## The density of states near the Fermi level and work function of films with (10-10) faces that contain arsenic from calculation

Below are the density of states near the Fermi level and work function of 12 films with (10-10) faces that contain arsenic. They were calculated, not measured. The method was PBEsol, and the program was GPAW 26.7.0.

| crystal | crystal structure | film | DOS within 0.2 eV of the Fermi level (states/eV per atom) | work function (eV) |
|---|---|---|---|---|
| CaAs(10-10) | P-62m | 18.0 Å | 0.184 | 3.109 |
| CrPtSbAs(10-10) | – | 7 Å, As at the surface | 0.514 | 4.891 |
| NiAs(10-10) | – | 9 Å, As at the surface | 0.681 | 4.907 |
| ZrRuAs(10-10) | P-62m | 22.7 Å | 0.662 | 3.734 |
| Ni3SbAs2(10-10) | – | 9 Å, Sb at the surface | 0.700 | 4.508 |
| Pd2As(10-10) | P-62m | 5.8 Å | 0.462 | 4.783 |
| Ni3As2P(10-10) | – | 9 Å, P at the surface | 0.692 | 5.252 |
| Ta3Mo3As2N4(10-10) | – | 7 Å, As at the surface | 0.580 | 4.888 |
| V3AsP2(10-10) | – | 8 Å, As at the surface | 0.930 | 4.809 |
| Ni3BiAs2(10-10) | – | 9 Å, Bi at the surface | 0.731 | 4.149 |
| Mn3Sb2As(10-10) | – | 10 Å, As at the surface | 0.624 | 4.661 |
| Mo3AsC2(10-10) | – | 8 Å, As at the surface | 0.727 | 4.975 |

In this table, the work function does not follow the density of states near the Fermi level in any clear way. Sorted by density of states near the Fermi level, the table starts with CaAs(10-10) at 0.184 states/eV per atom. It ends with V3AsP2(10-10) at 0.930 states/eV per atom.